The 11 crystals of space group P2/c in the table below were calculated with PBEsol in VASP, and for each we give the band gap and effective hole mass.

| crystal | band gap (eV) | hole mass (mₑ) |
|---|---|---|
| Hf2SiGeO8 | 4.78 | 2.46 |
| LuTaO4 | 3.98 | 1.90 |
| TaBi2PO8 | 3.76 | 1.20 |
| HfSnO4 | 3.31 | 1.93 |
| TaBi2AsO8 | 3.25 | 0.98 |
| TaNbBi2O8 | 2.74 | 0.69 |
| TaVBi2O8 | 2.53 | 0.78 |
| Ca2Mg4Se3S3 | 2.30 | 0.45 |
| AlAgMo2O8 | 1.59 | 2.16 |
| LiGaSeS | 0.89 | 0.56 |
| Mg3SbAs | 0.44 | 0.17 |

Crystals with a larger band gap tend to have a larger effective hole mass as well, though not necessarily without exceptions. One exception is given by TaBi2AsO8 and AlAgMo2O8: the band gap is larger for TaBi2AsO8 (3.25 eV) than for AlAgMo2O8 (1.59 eV), while the effective hole mass is smaller for TaBi2AsO8 (0.98 mₑ) than for AlAgMo2O8 (2.16 mₑ). With a nearly equal band gap (3.31 eV versus 3.25 eV), HfSnO4 and TaBi2AsO8 still have a markedly different effective hole mass, 1.93 mₑ versus 0.98 mₑ. The 8 crystals that contain oxygen have a mean band gap of 3.24 eV, compared with 1.21 eV for the rest. The band gap ranges from 0.44 eV for Mg3SbAs to 4.78 eV for Hf2SiGeO8.